### Results for crystals of three elements: maximum atomic spin moment and volume per atom

For 11 crystals of three elements, maximum atomic spin moment and volume per atom were calculated with r2SCAN in the unnamed plane-wave code. The table sums up what came out. Keep in mind that the mean atomic mass is taken from the formula rather than calculated.

| crystal | structure | max. spin moment of an atom (μB) | volume per atom (Å³) | mean atomic mass (u) |
|---|---|---|---|---|
| Al2CoNi5 | I4/mmm | 1.682 | 11.060 | 51 |
| La2NiO4 | I4/mmm | 1.533 | 13.408 | 57 |
| Lu2NiO4 | I4/mmm | 1.503 | 11.448 | 68 |
| EuTiO3 | I4/mcm | 6.595 | 11.787 | 50 |
| CuCrO2 | C2/m | 2.408 | 10.823 | 37 |
| Gd2CuO4 | I4/mmm | 6.911 | 12.754 | 63 |
| Ti5V3O16 | P1 | 0.822 | 10.538 | 27 |
| Lu2Co3Si5 | Ibam | 0.533 | 14.125 | 67 |
| Ti3WO8 | Immm | 0.589 | 10.682 | 38 |
| Nb3VO8 | Cmmm | 1.775 | 11.472 | 38 |
| MnZn5O6 | Cm | 3.962 | 12.049 | 40 |

In most cases a higher mean atomic mass goes along with a larger volume per atom. Lu2NiO4 and La2NiO4 are a case where it does not hold. Lu2NiO4 has 68 u for mean atomic mass and La2NiO4 has 57 u, yet the volume per atom of Lu2NiO4 is smaller, at 11.448 Å³ against 13.408 Å³. Another exception is Al2CoNi5 compared with Nb3VO8. Al2CoNi5 has the higher mean atomic mass (51 u against 38 u), yet its volume per atom of 11.060 Å³ is smaller than the 11.472 Å³ of Nb3VO8. If we split the table, the 3 crystals that contain titanium come to 11.002 Å³ on average for volume per atom, and the remaining ones to 12.142 Å³. The volume per atom is largest for Lu2Co3Si5, at 14.125 Å³, and smallest for Ti5V3O16, at 10.538 Å³. Lu2NiO4 and Lu2Co3Si5 have nearly the same mean atomic mass (68 u and 67 u), but their values for volume per atom differ clearly: 11.448 Å³ against 14.125 Å³.